# Calculated band gap and surface energy for films that contain zinc

For this report, 9 films that contain zinc were studied. Their band gap and surface energy, as calculated with PBEsol in VASP, are shown in the table.

| crystal | crystal structure | film | band gap (eV) | surface energy (J/m²) |
|---|---|---|---|---|
| Mg2ZnSi2(001) | P2/c | 6.7 Å | 0.00 | 0.9 |
| ZnAg3(0001) | P6_3/mmc | 9.3 Å | 0.00 | 1.0 |
| MgZn2(001) | C2/c | 7.2 Å | 0.00 | 0.6 |
| SrZn2Ag(110) | P4/mmm | 4.9 Å | 0.00 | 0.5 |
| ZnCd2HgO4(11-20) | P3m1 | 6.9 Å | 0.79 | 0.6 |
| MgZn2Hg2Te5(100) | I-4m2 | 8.9 Å | 1.02 | 0.3 |
| Zn2HgTe3(11-20) | P3m1 | 6.6 Å | 1.36 | 0.3 |
| ZnHgS2(11-20) | P3m1 | 7.9 Å | 1.54 | 0.2 |
| ZnCN2(110) | I-42d | 15.5 Å | 3.06 | 0.4 |

When the crystals are compared, those with a larger band gap usually show a lower surface energy, though there may be exceptions. ZnCd2HgO4(11-20) departs from this tendency: its band gap is larger than that of SrZn2Ag(110) (0.79 eV against 0.00 eV), yet its surface energy is higher (0.6 J/m² against 0.5 J/m²). The mean surface energy is 0.3 J/m² for the 4 crystals that contain mercury and 0.7 J/m² for the others.